I calculated the band gaps of 13 crystals that contain lanthanum with LDA, using FLEUR, and put the results in the table below. The structures were relaxed beforehand with PBEsol, not with the method used for these values. The average atomic mass is fixed by the formula, so it doesn't depend on the calculations. I should add that a calculation like this does not show whether all of these crystals can be made, and some exist only on paper.

| crystal | structure | mean atomic mass (u) | band gap (eV) |
|---|---|---|---|
| LaNi2PbS6 | Fm-3m | 66 | 0.0 |
| SrLaGaO4 | I4mm | 51 | 3.2 |
| La2CdAu4Ge | R-3m | 156 | 0.0 |
| LaP | rock salt | 85 | 0.0 |
| LaOF | P4/nmm | 58 | 4.2 |
| La4SeSO4 | P2/m | 73 | 2.5 |
| La3Al | Cu3Au type | 111 | 0.0 |
| RbLaAsCl | R3m | 84 | 1.6 |
| La2MgTiO6 | P2_1/c | 45 | 3.2 |
| LaNi2P2 | I4/mmm | 64 | 0.0 |
| LaScO3 | cubic perovskite | 46 | 2.8 |
| NaLaSO | P4/nmm | 52 | 3.1 |
| LaSF | P4/nmm | 63 | 1.3 |

- Taking only the 6 crystals that contain oxygen, the average band gap is 3.2 eV. The remaining crystals average 0.4 eV.
- As a rough trend, the entries with a larger band gap have a lower mean atomic mass.
- One case that doesn't fit is LaOF compared with LaScO3. The band gap of LaOF is 4.2 eV and that of LaScO3 is 2.8 eV, but the mean atomic mass of LaOF (58 u) is higher than the 46 u of LaScO3.